## Table of density and volume per atom for elemental crystals

Each row gives density and volume per atom for one of 8 elemental crystals. The numbers were calculated with PET-OMat-S+D3(BJ), using UPET.

```
crystal       density (g/cm³)  volume per atom (Å³)
O (P4_2/mnm)             1.36                  19.5
Ge (I4/mmm)              4.91                  24.5
Se (P2_1/c)              4.43                  29.6
S (P3_121)               2.32                  23.0
S (P3_221)               2.32                  23.0
Te (P3_121)              6.47                  32.7
Se (R-3)                 5.06                  25.9
C (diamond)              3.54                   5.6
```

Of all entries, Te has the largest volume per atom, 32.7 Å³. C has the smallest one, 5.6 Å³. Where the volume per atom is larger, the density is usually higher too. Compare S (P3_121) (volume per atom 23.0 Å³, density 2.32 g/cm³) with C (volume per atom 5.6 Å³, density 3.54 g/cm³). Here the crystal with the larger volume per atom has the lower density. Mean atomic mass divided by volume per atom gives the density. In u and Å³, this ratio still needs a factor of 1.6605. The result is then in g/cm³.